### Computed maximum shift of a host atom, outward shift of the neighbours and defect formation energy of point defects in crystals that contain nitrogen

All values in the following table come from PET-OMAD-S calculations in UPET and give the maximum shift of a host atom, outward shift of the neighbours and defect formation energy of 6 point defects in crystals that contain nitrogen.

<table>
<tr><th>crystal</th><th>crystal structure</th><th>defect</th><th>max. shift of a host atom (Å)</th><th>mean outward shift of neighbours (Å)</th><th>defect formation energy (eV)</th></tr>
<tr><td>Al3InAsN3</td><td>P3m1</td><td>As vacancy, +3% biaxial strain in the (0001) plane, cell of 31 atoms</td><td>0.49</td><td>-0.100</td><td>0.6</td></tr>
<tr><td>Ti2VCN2</td><td>P3m1</td><td>Ti vacancy (next to 6 N), cell of 23 atoms</td><td>0.13</td><td>0.056</td><td>3.9</td></tr>
<tr><td>VMoN2</td><td>P-3m1</td><td>N vacancy, cell of 35 atoms</td><td>0.07</td><td>0.043</td><td>2.5</td></tr>
<tr><td>ZrHfTiN3</td><td>Imm2</td><td>Ti-on-Hf antisite, cell of 30 atoms</td><td>0.06</td><td>-0.020</td><td>0.1</td></tr>
<tr><td>AlGa3P2N2</td><td>P3m1</td><td>Al-on-Ga antisite (site 1 of 3), +2.4% biaxial strain in the (0001) plane, cell of 32 atoms</td><td>0.06</td><td>-0.049</td><td>-1.1</td></tr>
<tr><td>Nb3CN2</td><td>P-6m2</td><td>N-on-C antisite, cell of 24 atoms</td><td>0.02</td><td>0.002</td><td>-2.2</td></tr>
</table>

Sorting the table by maximum shift of a host atom shows the defect formation energy mostly rising with it, so crystals with a larger maximum shift of a host atom usually have a higher defect formation energy. The As vacancy in Al3InAsN3 and the Ti vacancy in Ti2VCN2 break the pattern: the As vacancy in Al3InAsN3 has the larger maximum shift of a host atom of the two (0.49 Å versus 0.13 Å), and still its defect formation energy (0.6 eV) is lower than that of the Ti vacancy in Ti2VCN2 (3.9 eV). The maximum shift of a host atom ranges from 0.02 Å for the N-on-C antisite in Nb3CN2 up to 0.49 Å for the As vacancy in Al3InAsN3. These energies describe neutral defects, where atoms are exchanged with the pure elements.